# Crystals that contain cobalt: formation energy, density, elastic constant C44 and volume per atom

Calculations with MACE-MPA-0 in MACE 0.3.16 gave the formation energy, density, elastic constant C44 and volume per atom of the 18 crystals that contain cobalt in this table.

```
crystal        structure  formation energy (eV/atom)  density (g/cm³)  C44 (GPa)  volume per atom (Å³)
Li2Mg4CoAu          R-3m                       -0.19              4.5      24.53                16.921
VCo2Pt2Ge          P-6m2                       -0.16             12.7      27.70                13.810
Ti2CoCu           P4/mmm                       -0.21              6.5      29.25                13.862
Co2Ag3              R-3m                        0.38              9.6      30.39                15.326
CoNiPtSi6           I4mm                       -0.42              6.2      40.83                14.207
Al4CoPt           P4/mmm                       -0.55              6.2      49.21                16.071
HfCo2Ge           P4/mmm                       -0.28             10.9      56.66                13.989
CoRuSn2           P6/mmm                       -0.01              8.9      58.02                18.475
HfCoSi      half-Heusler                       -0.66              9.2      67.72                15.912
Mn2AlInCo4          R-3m                       -0.15              8.0      73.16                12.623
Ta2Co7Mo4            R3m                       -0.13             11.4      77.72                12.956
Co3Pd               R-3m                        0.09              9.6      85.01                12.216
NbCo6Si6          P6/mmm                       -0.50              6.7      90.02                11.758
CoNiRu2             P3m1                        0.12             10.5     103.65                12.634
CoMoGe             P-62m                       -0.14              9.5     104.59                13.254
FeCo4Ni3           P-4m2                       -0.01              8.8     142.02                11.084
CoNiRu              I4mm                        0.14             10.1     148.62                12.018
Ta2NbCo9          P4/mmm                       -0.21             11.2     149.42                12.184
```

Ta2NbCo9 has the highest elastic constant C44 in the table, 149.42 GPa. Li2Mg4CoAu has the lowest elastic constant C44, 24.53 GPa. As a tendency, the elastic constant C44 is lower where the volume per atom is larger. The tendency does not hold for CoRuSn2 against VCo2Pt2Ge. With a volume per atom of 18.475 Å³ against 13.810 Å³, CoRuSn2 still has an elastic constant C44 of 58.02 GPa, which is higher than the 27.70 GPa of VCo2Pt2Ge. The tendency fails for HfCoSi and Ti2CoCu too. With 15.912 Å³ against 13.862 Å³, the volume per atom of HfCoSi is larger, yet its elastic constant C44, 67.72 GPa, is higher than the 29.25 GPa found for Ti2CoCu. Split the table: 3 crystals contain platinum, with a mean elastic constant C44 of 39.25 GPa. The others average 82.72 GPa.